Calculated values of band gap and density for crystals of space group Pmc2_1 that contain oxygen

In the table that follows, 11 crystals of space group Pmc2_1 that contain oxygen are listed together with their band gap and density. These values were not measured but calculated, with r2SCAN in VASP.

| crystal | band gap (eV) | density (g/cm³) |
|---|---|---|
| TiSiO4 | 4.2 | 2.141 |
| MgAlNO | 3.5 | 3.050 |
| SrMgC2O6 | 5.0 | 3.441 |
| Mg3FeSi2O8 | 1.2 | 3.554 |
| CsRbAs2O4 | 4.2 | 4.207 |
| AlCoNO | 1.0 | 4.397 |
| HfVO4 | 0.2 | 4.554 |
| ZnCdO2 | 0.4 | 6.222 |
| CdTiO3 | 2.7 | 6.242 |
| InCuSnO4 | 0.0 | 7.134 |
| HgGeH2O4 | 0.8 | 7.178 |

Crystals with a higher density tended to have a smaller band gap. This did not hold for CdTiO3 and AlCoNO. The density of CdTiO3 was higher (6.242 g/cm³ against 4.397 g/cm³), while its band gap was larger (2.7 eV against 1.0 eV). Similarly, HgGeH2O4 showed a higher density than HfVO4 (7.178 g/cm³ and 4.554 g/cm³, respectively) and nevertheless a band gap that was larger (0.8 eV and 0.2 eV). With a density of 6.222 g/cm³ for ZnCdO2 and 6.242 g/cm³ for CdTiO3, the two were almost equal in this respect, yet their band gap differed clearly, at 0.4 eV against 2.7 eV. Among the crystals of the table, HgGeH2O4 had the highest density, at 7.178 g/cm³, and TiSiO4 the lowest, at 2.141 g/cm³. The 3 crystals that contain magnesium had a mean density of 3.348 g/cm³, the others one of 5.259 g/cm³.